### Calculated band gap, ionisation energy and electron affinity of films that contain indium

Calculations with SIESTA at the optB88-vdW level have now been completed for 7 films that contain indium, and the table gives their band gap, ionisation energy and electron affinity. All structures come from an earlier relaxation with PBE.

```
crystal	crystal structure	film	band gap (eV)	ionisation energy (eV)	electron affinity (eV)
In2SbAs(100)	P-4m2	6.8 Å	0.347	4.7	4.366
Y2ScInN4(010)	Cm	8.4 Å	0.836	3.3	2.508
InN(10-10)	wurtzite	6.2 Å	0.753	5.4	4.604
In2AsP(110)	I-42d	6.4 Å	0.663	5.1	4.455
Lu2In3N5(010)	Immm	9.5 Å	0.194	4.1	3.946
Sc3InN4(010)	C2/m	6.5 Å	0.962	4.2	3.203
AlGaInP3(010)	Imm2	8.0 Å	1.306	5.4	4.144
```

With some exceptions, the crystals whose ionisation energy is higher also show a larger electron affinity. For AlGaInP3(010) and In2AsP(110), things go the other way: AlGaInP3(010) leads in ionisation energy with 5.4 eV against 5.1 eV, but its electron affinity is smaller, at 4.144 eV compared with 4.455 eV. The 4 crystals that contain nitrogen have a mean electron affinity of 3.565 eV, and the others one of 4.322 eV.